Crystals that contain tin: formation energy and mean nearest-neighbour distance

SIESTA calculations at the AM05 level were carried out for 13 crystals that contain tin, and the resulting formation energy and mean nearest-neighbour distance are tabulated below. Mean atomic masses are obtained from the formulas alone and were not calculated.

```
crystal     structure  mean atomic mass (u)  formation energy (eV/atom)  mean nearest-neighbour distance (Å)
GaIn10Sn           C2                   111                        0.02                                3.245
CaGe2Sn        P4/mmm                    76                       -0.33                                3.118
GeSnSbCl         Amm2                    87                       -0.16                                2.925
SnBi2Te2S2      I-4m2                   122                       -0.15                                2.898
GeSn3           I-42d                   107                        0.06                                2.890
SiSn3           I-42d                    96                        0.14                                2.833
Ni3Ag3Sn2        Pmm2                    92                        0.08                                2.713
SiSn              R3m                    73                        0.17                                2.552
Si12GeSn          R3m                    38                        0.05                                2.379
SiGe3Sn2N8         Pm                    43                       -0.11                                1.856
Mg2SiSnO6          Cm                    29                       -2.24                                1.850
Ge2SnO6          C222                    40                       -1.34                                1.785
GeSnC12           R3m                    24                        0.86                                1.626
```

Of all entries, the mean nearest-neighbour distance is largest for GaIn10Sn (3.245 Å) and smallest for GeSnC12 (1.626 Å). The mean nearest-neighbour distance is mostly larger where the mean atomic mass is higher.

This tendency is not followed by GeSn3 and CaGe2Sn. Although GeSn3 has the higher mean atomic mass (107 u against 76 u), its mean nearest-neighbour distance is smaller (2.890 Å against 3.118 Å). A further exception is given by SiSn3 and GeSnSbCl. The mean atomic mass of SiSn3 (96 u) is higher than that of GeSnSbCl (87 u), yet the mean nearest-neighbour distance of SiSn3 (2.833 Å) is smaller than that of GeSnSbCl (2.925 Å).